### Computed mean nearest-neighbour distance, band gap and formation energy for crystals that contain lead

We calculate the mean nearest-neighbour distance, band gap and formation energy of 10 crystals that contain lead with rSCAN, using VASP, and collect the results in the table below. Only the mean atomic mass derives from the formula itself, not from the calculations.

```
crystal     structure  mean nearest-neighbour distance (Å)  mean atomic mass (u)  band gap (eV)  formation energy (eV/atom)
Hf2SnPb3O9       Amm2                               2.1004                  82.8           3.24                       -2.46
LiRePb2O6       Fm-3m                               2.0871                  70.4           1.41                       -1.64
Ti2SnPb3O9         Pm                               2.0322                  65.3           2.52                       -2.26
SiGe2Pb         P-4m2                               2.5198                  95.1           0.00                        0.22
Pb3Te2S        I4/mmm                               3.0703                 151.5           0.53                       -0.51
CsPbBrCl2      P4/mmm                               3.0889                  98.2           2.07                       -1.68
TiSnPb2O6      P4/mmm                               2.1313                  67.7           2.15                       -2.11
SiSn2Pb           R3m                               2.6944                 118.2           0.00                        0.22
BaTi2PbO6      P4/mmm                               2.1332                  53.6           2.21                       -3.01
VPbNO2         P4/mmm                               2.0870                  60.8           0.00                       -1.36
```

- The band gap and the formation energy run in opposite directions, with a larger band gap generally going with a lower formation energy.
- Hf2SnPb3O9 departs from this trend: its band gap is larger than that of BaTi2PbO6 (3.24 eV against 2.21 eV), yet its formation energy is higher (-2.46 eV/atom against -3.01 eV/atom).
- Crystals that contain oxygen, 6 in number, reach a mean band gap of 1.92 eV, while the others reach 0.65 eV.